Below are 16 crystals of space group C2 that contain arsenic. The columns give their band gap and formation energy. These values come from r2SCAN calculations in GPAW 26.7.0. The mean atomic mass is a property of the formula. The calculations do not produce it.

| crystal | band gap (eV) | mean atomic mass (u) | formation energy (eV/atom) |
|---|---|---|---|
| AlIn3As2N2 | 0.194 | 69 | −0.3293 |
| Pb3As2O8 | 3.904 | 69 | −1.4192 |
| Al3Ga3In2As8 | 0.951 | 70 | −0.4881 |
| Al3GaIn2Sb2As4 | 0.738 | 77 | −0.3936 |
| AlGaInSbAs2 | 0.543 | 81 | −0.3751 |
| AlGa5Sb4As2 | 0.698 | 84 | −0.3155 |
| Ga2In3As5 | 0.374 | 86 | −0.4141 |
| Cd4Ge3SnAs8 | 0.000 | 87 | −0.1626 |
| Hf3Si3As8 | 0.000 | 87 | −0.3286 |
| CdHgAs2P2 | 0.160 | 87 | −0.0561 |
| In3As2P | 0.396 | 88 | −0.3918 |
| In4SbAsP2 | 0.217 | 90 | −0.3254 |
| Ta3Nb2VAs3P3 | 0.000 | 91 | −0.8222 |
| Cd4GeSn3As8 | 0.000 | 92 | −0.1876 |
| Zn4SiPb3As8 | 0.000 | 94 | −0.1514 |
| Hg2GeSnAs2P2 | 0.000 | 101 | −0.0211 |

A similar mean atomic mass does not mean a similar band gap. Pb3As2O8 and Al3Ga3In2As8 show this. Their mean atomic masses are 69 u and 70 u, their band gaps 3.904 eV and 0.951 eV. Crystals with a higher mean atomic mass mostly have a smaller band gap. This is a tendency, not a strict rule. AlGa5Sb4As2 and AlIn3As2N2 go against this tendency. AlGa5Sb4As2 has the higher mean atomic mass, 84 u against 69 u. Yet its band gap is larger, 0.698 eV against 0.194 eV. In4SbAsP2 and Cd4Ge3SnAs8 are also an exception. In4SbAsP2 has the higher mean atomic mass, with 90 u against 87 u. Yet its band gap is larger, with 0.217 eV against 0.000 eV.